**Calculated volume per atom, longitudinal speed of sound and Poisson's ratio of crystals of two elements**

The table contains 6 crystals of two elements. For each crystal it shows the volume per atom, longitudinal speed of sound and Poisson's ratio, calculated with AM05 in SIESTA.

| crystal | volume per atom (Å³) | longitudinal speed of sound (km/s) | Poisson's ratio |
|---|---|---|---|
| SrMg (CsCl type) | 35.25 | 3.84 | 0.244 |
| ScAg (CsCl type) | 19.36 | 4.65 | 0.330 |
| Nb2O5 (C2/m) | 13.98 | 5.37 | 0.332 |
| TiO (Pm-3m) | 11.00 | 7.91 | 0.381 |
| MoC (rock salt) | 10.17 | 8.22 | 0.295 |
| ScN (rock salt) | 11.20 | 9.91 | 0.185 |

- As a rule of thumb for this table, the larger the volume per atom, the lower the longitudinal speed of sound. Not every pair of crystals follows it.
- Compare ScN and TiO. ScN has the larger volume per atom, 11.20 Å³ against 11.00 Å³. Its longitudinal speed of sound, however, is higher: 9.91 km/s against 7.91 km/s.
- Of all crystals in the table, SrMg has the largest volume per atom and MoC the smallest.